**Calculated transverse speed of sound, elastic constant C33 and Poisson's ratio for crystals that contain silver**

Here are transverse speed of sound, elastic constant C33 and Poisson's ratio for 9 crystals that contain silver. Every value was calculated with MACE-MPA-0, using MACE 0.3.16.

| crystal | structure | transverse speed of sound (km/s) | C33 (GPa) | Poisson's ratio |
|---|---|---|---|---|
| AlGaAg2O4 | P-3m1 | 3.1 | 439 | 0.317 |
| AlGa3Ag4O8 | P-3m1 | 3.0 | 425 | 0.320 |
| Co3Ag2Ru | P3m1 | 2.4 | 243 | 0.332 |
| Co2AgW | P4/mmm | 2.4 | 271 | 0.341 |
| Nb2AgRu | P4/mmm | 2.4 | 201 | 0.331 |
| NiCu2Ag | P-3m1 | 2.1 | 195 | 0.346 |
| CoAg | P4/nmm | 2.1 | 127 | 0.337 |
| CuAg | R-3m | 1.9 | 167 | 0.349 |
| TiAlAgTe4 | I-4 | 1.2 | 35 | 0.307 |

Of all entries, AlGaAg2O4 shows the highest transverse speed of sound, 3.1 km/s, and TiAlAgTe4 the lowest, 1.2 km/s. There is a tendency for transverse speed of sound and elastic constant C33 to rise together: where the transverse speed of sound is higher, the elastic constant C33 is usually higher too. Not every crystal follows the trend. For CoAg the transverse speed of sound is 2.1 km/s, higher than the 1.9 km/s of CuAg, and still its elastic constant C33 (127 GPa) is lower than that of CuAg (167 GPa).